All values below are calculated results, not measurements: Poisson's ratio, mean nearest-neighbour distance, density and Debye temperature of 17 crystals that contain gallium, obtained with PET-MAD-S 1.6+D3(BJ) using UPET 0.3.1.

| crystal | Poisson's ratio | mean nearest-neighbour distance (Å) | density (g/cm³) | elastic Debye temperature (K) |
|---|---|---|---|---|
| Ga3In2N5 (C2) | 0.2903 | 1.9857 | 6.6 | 503.59 |
| Y3AlGa3InN8 (Pm) | 0.3539 | 2.0048 | 5.4 | 407.73 |
| AlGa2B3P6 (Cm) | 0.2051 | 2.0658 | 3.4 | 636.56 |
| Ga8P5N3 (I-4m2) | 0.2618 | 2.1087 | 4.8 | 471.95 |
| ScGaInN3 (P3m1) | 0.2885 | 2.1958 | 6.9 | 599.33 |
| GaAsS4 (I-4) | 0.2326 | 2.1975 | 3.2 | 265.62 |
| Al6Ga2P7N (Cm) | 0.2551 | 2.2173 | 2.9 | 532.86 |
| LiGaS2 (I-42d) | 0.2888 | 2.3080 | 3.0 | 349.11 |
| Li2GaInS4 (I-42m) | 0.3017 | 2.3323 | 3.3 | 314.76 |
| GaCd2CuS4 (I-42m) | 0.3600 | 2.3531 | 4.7 | 259.75 |
| AlGa2As3 (Cmc2_1) | 0.2574 | 2.4424 | 4.8 | 338.91 |
| GaAgSe2 (I-42d) | 0.3685 | 2.4665 | 5.7 | 193.91 |
| AlGaInAs3 (P3m1) | 0.2707 | 2.4714 | 5.0 | 301.69 |
| Ga3In2As5 (C2) | 0.2626 | 2.4815 | 5.5 | 285.47 |
| Ga2In2Sb2AsP (P1) | 0.2714 | 2.4999 | 5.5 | 258.26 |
| GaInAs2 (P-4m2) | 0.2742 | 2.5058 | 5.5 | 272.95 |
| Ga6In6Sb9AsP2 (P1) | 0.2747 | 2.5580 | 5.5 | 237.98 |

There is an inverse tendency between mean nearest-neighbour distance and Debye temperature. Where the mean nearest-neighbour distance is larger, the Debye temperature is mostly lower. AlGa2As3 and GaAsS4 do not fit the tendency. The mean nearest-neighbour distance of AlGa2As3 is larger (2.4424 Å against 2.1975 Å), while its Debye temperature is higher (338.91 K against 265.62 K). A further exception is GaInAs2 against GaAgSe2. GaInAs2 has 2.5058 Å for mean nearest-neighbour distance and GaAgSe2 has 2.4665 Å, so GaInAs2 has the larger mean nearest-neighbour distance, while the Debye temperature of GaInAs2 (272.95 K) is higher than that of GaAgSe2 (193.91 K). The highest Debye temperature in the table belongs to AlGa2B3P6 (636.56 K), the lowest to GaAgSe2 (193.91 K). Splitting the table, the 5 crystals that contain nitrogen average 503.09 K in Debye temperature, against 309.58 K for all others.